### Values of density, mean nearest-neighbour distance and formation energy for crystals of space group P3m1 that contain carbon

Below are 11 crystals of space group P3m1 that contain carbon. Their density, mean nearest-neighbour distance and formation energy come from calculations with r2SCAN, run in the unnamed code. Unlike the other columns, the mean atomic mass was not computed. It is simply read off from the formula.

| crystal | mean atomic mass (u) | density (g/cm³) | mean nearest-neighbour distance (Å) | formation energy (eV/atom) |
|---|---|---|---|---|
| TaW5CN5 | 99 | 15.26 | 2.1094 | -0.016 |
| Ta2Nb3MoC6 | 67 | 10.12 | 2.2186 | -0.580 |
| Hf3Nb3C4 | 86 | 10.03 | 2.2036 | -0.650 |
| Zr3Nb3C4 | 60 | 6.85 | 2.2185 | -0.639 |
| TaSi2Ge2C | 66 | 6.49 | 2.1845 | 0.275 |
| TaNbSi2C4 | 47 | 6.39 | 1.9595 | -0.084 |
| Ti3Nb3C4 | 47 | 6.09 | 2.1333 | -0.662 |
| TiTaSi2C4 | 42 | 5.75 | 1.9395 | -0.196 |
| VMoSi2C4 | 31 | 4.68 | 1.9062 | -0.018 |
| Si8GeSn2C5 | 37 | 4.00 | 2.0225 | 0.623 |
| NbSi5C6 | 25 | 3.85 | 1.9074 | -0.201 |

The mean nearest-neighbour distance is largest for Ta2Nb3MoC6 (2.2186 Å) and smallest for VMoSi2C4 (1.9062 Å). Sorting the rows by mean nearest-neighbour distance reveals a pattern. Crystals whose mean nearest-neighbour distance is larger tend to have a mean atomic mass that is higher, though not in every case. Zr3Nb3C4 and TaW5CN5 go against this tendency. Zr3Nb3C4 has the larger mean nearest-neighbour distance of the two (2.2185 Å and 2.1094 Å), but its mean atomic mass of 60 u is lower than that of TaW5CN5, which is 99 u. Down the group, the mean nearest-neighbour distance changes without a consistent direction: Ti3Nb3C4 2.1333 Å, Zr3Nb3C4 2.2185 Å, Hf3Nb3C4 2.2036 Å.